Results for point defects in crystals that contain sodium: change in volume per atom, distance to the site's neighbours, maximum gap near the Fermi level and maximum atomic spin moment

The table below lists change in volume per atom, distance to the site's neighbours, maximum gap near the Fermi level and maximum atomic spin moment for 11 point defects in crystals that contain sodium. All values were calculated with PBEsol in Quantum ESPRESSO.

| crystal | crystal structure | defect | change in volume (%) | mean distance to neighbours (Å) | max. gap near the Fermi level (eV) | max. spin moment of an atom (μB) |
|---|---|---|---|---|---|---|
| NaNO3 | R-3c | 12.5% Ge | 3.702 | 1.70 | 3.01 | 0.2 |
| NaPN2 | I-42d | Ge-doped, cell of 32 atoms | 3.069 | 1.83 | 4.56 | 0.1 |
| Na2TaO3 | C2/m | Pb-doped, cell of 36 atoms | 3.014 | 2.49 | 1.41 | 0.1 |
| KNaMg2F6 | P4/mmm | 16.7% O | 2.163 | 2.03 | 4.99 | 0.8 |
| NaNbO3 | R3c | 8.33% N | 1.067 | 2.01 | 1.25 | 0.5 |
| NaO | P-62m | N-doped, cell of 36 atoms | 0.899 | 1.41 | 0.76 | 0.3 |
| NaAlH2CO5 | Imma | N-doped, cell of 40 atoms | 0.696 | 1.30 | 3.83 | 0.3 |
| Na3BiO4 | Cmmm | 12.5% N, −0.8% biaxial strain in the (001) plane | 0.462 | 2.38 | 1.43 | 0.7 |
| NaCl | rock salt | S-doped, cell of 54 atoms | 0.291 | 2.84 | 3.87 | 0.6 |
| NaCoF4 | Cmmm | 6.25% O | −0.675 | 1.61 | 0.54 | 2.7 |
| NaCrS2 | R-3m | Ni-doped, cell of 28 atoms | −0.947 | 2.34 | 0.38 | 2.6 |

Grouped by whether they contain oxygen: mean maximum atomic spin moment is 0.3 μB for the 6 that do and 1.4 μB for those that do not. In most cases, a larger maximum atomic spin moment goes with a smaller change in volume per atom. Compare KNaMg2F6 with 16.7% O and N-doped NaAlH2CO5. Maximum atomic spin moment: 0.8 μB and 0.3 μB. Change in volume per atom: 2.163 % and 0.696 %. So KNaMg2F6 with 16.7% O has the larger maximum atomic spin moment but the larger change in volume per atom.